Computed mean nearest-neighbour distance and surface energy of films with (001) faces

Here are 8 films with (001) faces. For each one we give the mean nearest-neighbour distance and surface energy, calculated with rigid-ion Morse in LAMMPS.

| crystal | crystal structure | film | mean nearest-neighbour distance (Å) | surface energy (J/m²) |
|---|---|---|---|---|
| SrO(001) | rock salt | 12.8 Å | 2.5726 | 0.59 |
| CoO(001) | rock salt | 12.5 Å | 2.1178 | 1.00 |
| MgSnO3(001) | C2/m | 18.1 Å | 1.9775 | 1.06 |
| ZnSnO3(001) | C2/m | 17.7 Å | 1.9592 | 1.07 |
| MgO(001) | rock salt | 12.5 Å | 2.1165 | 1.11 |
| Mg2ZnO3(001) | Immm | 18.2 Å | 2.0755 | 1.99 |
| Si2SnO6(001) | C2/c | 10.2 Å | 1.6647 | 2.21 |
| Al2Si2O7(001) | C2/c | 4.4 Å | 1.5934 | 2.35 |

Of all crystals here, SrO(001) has the largest mean nearest-neighbour distance: 2.5726 Å. Al2Si2O7(001) has the smallest mean nearest-neighbour distance: 1.5934 Å. The surface energy and the mean nearest-neighbour distance mostly move in opposite directions here. Where the surface energy is higher, the mean nearest-neighbour distance is usually smaller. The tendency does not always hold. For MgO(001) the surface energy is 1.11 J/m², for MgSnO3(001) it is 1.06 J/m². The mean nearest-neighbour distance of MgO(001) is 2.1165 Å, which is larger than the 1.9775 Å of MgSnO3(001).